The table below lists the bulk modulus and mean nearest-neighbour distance of 15 crystals of space group P-6m2, as they were calculated with PET-OMat-S+D3(BJ) in UPET 0.3.1.

| crystal | bulk modulus (GPa) | mean nearest-neighbour distance (Å) |
|---|---|---|
| InTe | 24.6 | 2.8238 |
| CsZnSb | 25.0 | 3.0833 |
| In2TeSe | 25.9 | 2.7521 |
| GaTlTeSe | 27.4 | 2.6956 |
| In4Se3S | 27.7 | 2.6315 |
| GaInTeSe | 28.3 | 2.6161 |
| InSe | 29.1 | 2.6636 |
| InS | 29.4 | 2.5356 |
| GaInSe2 | 29.6 | 2.5600 |
| CsZnP | 36.4 | 2.8175 |
| Ba3Se2S | 39.4 | 3.2507 |
| Mo2TeSe3 | 52.5 | 2.5606 |
| WSeS | 58.2 | 2.4725 |
| WMo3Se2S6 | 59.7 | 2.4332 |
| Sc5GaN6 | 165.0 | 2.1155 |

Of all the crystals listed, Sc5GaN6 had the highest bulk modulus and InTe the lowest. Crystals with a higher bulk modulus tended to have a smaller mean nearest-neighbour distance.

An exception was found in Ba3Se2S and In4Se3S. Although the bulk modulus was higher for Ba3Se2S (39.4 GPa) than for In4Se3S (27.7 GPa), the mean nearest-neighbour distance of Ba3Se2S was larger: 3.2507 Å against 2.6315 Å. The series InS 29.4 GPa, InSe 29.1 GPa, InTe 24.6 GPa showed a steady fall of the bulk modulus as one element was replaced by the next one down its group.